Calculated density, mean nearest-neighbour distance and band gap of crystals that contain magnesium

For 8 crystals that contain magnesium we compute the density, mean nearest-neighbour distance and band gap with r2SCAN, using VASP, and collect the results in the table below. The formula of each crystal fixes its mean atomic mass, so this column is not a computed result.

| crystal | structure | mean atomic mass (u) | density (g/cm³) | mean nearest-neighbour distance (Å) | band gap (eV) |
|---|---|---|---|---|---|
| YMgTl | P-62m | 105.86 | 6.959 | 3.0185 | 0.000 |
| Mg2AuRh | P4/mmm | 87.12 | 9.160 | 2.7463 | 0.000 |
| MgZn2Te2Se | P3m1 | 81.54 | 4.827 | 2.6019 | 1.068 |
| MgAg2GeSe4 | Ama2 | 78.57 | 5.010 | 2.4789 | 0.000 |
| Mg3Cu3P4 | P-43m | 38.74 | 3.639 | 2.4067 | 0.000 |
| MgCoO2 | R-3m | 28.81 | 5.115 | 2.0966 | 0.836 |
| MgCuF3 | cubic perovskite | 28.97 | 4.258 | 2.0774 | 0.392 |
| MgZnGe2O6 | Cm | 33.09 | 5.109 | 1.8251 | 1.037 |

For the mean nearest-neighbour distance, YMgTl marks the upper end of the table at 3.0185 Å, and MgZnGe2O6 marks the lower end at 1.8251 Å. A higher mean atomic mass tends to go with a larger mean nearest-neighbour distance in this table. Compare MgZnGe2O6 with MgCoO2. The mean atomic mass of MgZnGe2O6 is higher (33.09 u against 28.81 u), while its mean nearest-neighbour distance is smaller (1.8251 Å against 2.0966 Å).

These calculations leave open whether each of the crystals can actually be made, and some are known only on paper.